## Comparing crystals that contain ruthenium by densities of states near the Fermi level

In this example, CP2K and PBE were used to calculate the densities of states near the Fermi level for 6 crystals that contain ruthenium, and the results are collected in the table below. Before these calculations, the crystal structures had been relaxed with LDA. Unlike the other columns, the mean atomic mass comes from the formula alone, not from the calculations.

\begin{tabular}{lrrr}
\hline
crystal & structure & mean atomic mass (u) & DOS within 0.2 eV of the Fermi level (states/eV per atom) \\
\hline
Ni2Pt3Ru5 & P2/m & 120.80 & 1.338 \\
TiNbRu4 & F-43m & 90.84 & 1.121 \\
Ga4CuRu & Pmmm & 73.92 & 0.350 \\
ZrRuPb2O6 & P4/mmm & 70.27 & 0.487 \\
La2MnRuO6 & Fm-3m & 52.98 & 0.289 \\
La2AlRuO6 & Fm-3m & 50.19 & 0.418 \\
\hline
\end{tabular}

The highest density of states near the Fermi level belongs to Ni2Pt3Ru5, at 1.338 states/eV per atom. At the other end sits La2MnRuO6, whose density of states near the Fermi level of 0.289 states/eV per atom is the lowest in the table. As a general pattern, the density of states near the Fermi level tends to be higher where the mean atomic mass is higher. Some crystals may not follow it. Exceptions do occur, such as Ga4CuRu compared with ZrRuPb2O6. With 73.92 u against 70.27 u, Ga4CuRu has the higher mean atomic mass, but its density of states near the Fermi level (0.350 states/eV per atom) is lower than that of ZrRuPb2O6 (0.487 states/eV per atom).